## Crystals of space group R-3m compared by c-axis thermal expansion coefficient at 300 K and mean nearest-neighbour distance

This covers 18 crystals of space group R-3m. The c-axis thermal expansion coefficient at 300 K and mean nearest-neighbour distance in the table were all obtained from PBEsol calculations in Quantum ESPRESSO.

```
crystal  c-axis thermal expansion coefficient at 300 K (×10⁻⁶/K)  mean nearest-neighbour distance (Å)
InAgO2                                                      3.54                                2.093
Zr2CN                                                       5.80                                2.304
Al2AsP                                                      9.77                                2.548
CaMgO2                                                     11.47                                2.220
GaInN2                                                     11.55                                2.187
Ba2NCl                                                     15.76                                2.897
Al2SbP                                                     17.68                                2.612
LiCoO2                                                     18.01                                1.952
Ca2NCl                                                     18.82                                2.543
NaScO2                                                     19.15                                2.199
CsLaS2                                                     19.42                                3.041
Sr2NCl                                                     19.47                                2.716
RbLaS2                                                     23.19                                3.002
KYSe2                                                      23.29                                2.956
YTlSe2                                                     24.80                                2.949
YTlS2                                                      25.48                                2.837
LiYTe2                                                     27.00                                3.000
LiYSe2                                                     28.94                                2.802
```

Crystals with a larger c-axis thermal expansion coefficient at 300 K mostly have a larger mean nearest-neighbour distance as well, though not in every case. LiYSe2 doesn't fit that tendency. Its c-axis thermal expansion coefficient at 300 K is larger than that of CsLaS2 (28.94 ×10⁻⁶/K against 19.42 ×10⁻⁶/K), yet its mean nearest-neighbour distance is smaller (2.802 Å against 3.041 Å).